This table collects the calculated mean nearest-neighbour distance, effective electron mass and band gap of 13 crystals that contain oxygen. VASP 6.6.1 serves for all calculations, which use HSE06.

```
crystal    structure  mean nearest-neighbour distance (Å)  electron mass (mₑ)  band gap (eV)
Ca6SiGeO2      Fm-3m                               2.5535                0.08           0.49
ZnSnO3           R3c                               2.0117                0.23           3.15
SrSnO3        I4/mcm                               2.1600                0.29           3.50
GaInAg2O4       P2/m                               2.0486                0.33           1.70
InCuSi2O6         R3                               1.8276                0.36           2.21
HfZnO3           R-3                               2.0305                0.41           5.73
GeO2          P3_121                               1.7359                0.42           5.53
LaLuAl2O6     P4/mmm                               1.9996                0.45           4.74
HfGeO4      I4_1/amd                               1.7982                0.47           6.35
SiO2          C222_1                               1.6049                0.57           7.40
NaSr2AuO4     P4/mmm                               2.1942                0.62           3.17
TeO2        P4_12_12                               1.8697                0.94           4.17
LiTaO3           R3c                               1.9382                0.95           5.32
```

- The largest mean nearest-neighbour distance belongs to Ca6SiGeO2 (2.5535 Å) and the smallest mean nearest-neighbour distance to SiO2 (1.6049 Å).
- The band gap and the mean nearest-neighbour distance run in opposite directions: where the band gap is larger, the mean nearest-neighbour distance is usually smaller.
- The trend does not hold for HfZnO3 and InCuSi2O6. Although the band gap of HfZnO3 is larger (5.73 eV against 2.21 eV), its mean nearest-neighbour distance is larger (2.0305 Å against 1.8276 Å).

Whether all of these crystals can be prepared remains open from such calculations, since some exist only on paper.